## Crystals of space group P6_3/mmc and their maximum atomic spin moment, formation energy and volume per atom

This table collects calculated maximum atomic spin moment, formation energy and volume per atom for 8 crystals of space group P6_3/mmc, obtained with PBE as implemented in VASP. Mean atomic masses were obtained from the formulas, not from the calculations.

```
crystal     max. spin moment of an atom (μB)  formation energy (eV/atom)  volume per atom (Å³)  mean atomic mass (u)
BaCo9As3P2                              0.00                       -0.40                  13.8                    64
Ni3Mo2Si                                0.00                       -0.34                  12.2                    66
K6Na3MnBi4                              3.79                       -0.30                  36.8                    85
Nb2GaCo3                                0.00                       -0.25                  13.4                    72
Hf9Cr4Co                                0.12                       -0.06                  18.2                   134
Lu4Mn5Fe3                               1.83                       -0.06                  15.2                    95
V2Co3Rh                                 0.77                       -0.05                  12.3                    64
Mg2Cd3Co2                               1.54                        0.10                  18.2                    72
```

Where the volume per atom is larger, the maximum atomic spin moment is in most cases larger too. One case against the tendency: BaCo9As3P2, with a larger volume per atom than V2Co3Rh (13.8 Å³ against 12.3 Å³), has a maximum atomic spin moment of 0.00 μB, which is smaller than the 0.77 μB of V2Co3Rh. Taking only the 5 crystals that contain cobalt, the mean maximum atomic spin moment comes to 0.49 μB. The remaining crystals give 1.87 μB.